### Calculated electronic permittivity and density of crystals of space group P-6m2

The electronic permittivity and density of 13 crystals of space group P-6m2 are shown below. They were computed with the unnamed plane-wave code at the r2SCAN level. The mean atomic mass was not computed in the calculations. It is derived from the formula.

```json
[
  {"crystal": "WN2", "electronic relative permittivity": 13.24, "mean atomic mass (u)": 70.62, "density (g/cm³)": 12.32},
  {"crystal": "Pb4Se3S", "electronic relative permittivity": 9.52, "mean atomic mass (u)": 137.22, "density (g/cm³)": 6.49},
  {"crystal": "La2HSe2F", "electronic relative permittivity": 6.46, "mean atomic mass (u)": 75.96, "density (g/cm³)": 6.13},
  {"crystal": "La2HSeSF", "electronic relative permittivity": 6.19, "mean atomic mass (u)": 68.14, "density (g/cm³)": 5.73},
  {"crystal": "La2HS2F", "electronic relative permittivity": 5.90, "mean atomic mass (u)": 60.32, "density (g/cm³)": 5.28},
  {"crystal": "Mg4Se3S", "electronic relative permittivity": 4.48, "mean atomic mass (u)": 45.77, "density (g/cm³)": 3.20},
  {"crystal": "CsBa2AsBr2", "electronic relative permittivity": 4.37, "mean atomic mass (u)": 107.05, "density (g/cm³)": 4.29},
  {"crystal": "Cd2BrCl3", "electronic relative permittivity": 3.29, "mean atomic mass (u)": 68.51, "density (g/cm³)": 3.70},
  {"crystal": "Mg2BrCl3", "electronic relative permittivity": 2.69, "mean atomic mass (u)": 39.14, "density (g/cm³)": 2.43},
  {"crystal": "KCdCO3F", "electronic relative permittivity": 2.63, "mean atomic mass (u)": 32.93, "density (g/cm³)": 3.93},
  {"crystal": "KCaCO3F", "electronic relative permittivity": 2.33, "mean atomic mass (u)": 22.60, "density (g/cm³)": 2.64},
  {"crystal": "KSrCO3F", "electronic relative permittivity": 2.25, "mean atomic mass (u)": 29.39, "density (g/cm³)": 3.04},
  {"crystal": "HfSiO4", "electronic relative permittivity": 2.16, "mean atomic mass (u)": 45.10, "density (g/cm³)": 3.27}
]
```

Most crystals with a higher density also show a higher electronic permittivity. The tendency does not hold for HfSiO4 and Mg2BrCl3. The density of HfSiO4 is higher: 3.27 g/cm³ against 2.43 g/cm³. But its electronic permittivity is lower: 2.16 against 2.69. The mean electronic permittivity is 2.34 for the 4 crystals that contain oxygen. It is 6.24 for the rest. Of the crystals in the table, WN2 has the highest electronic permittivity, at 13.24. HfSiO4 has the lowest, at 2.16.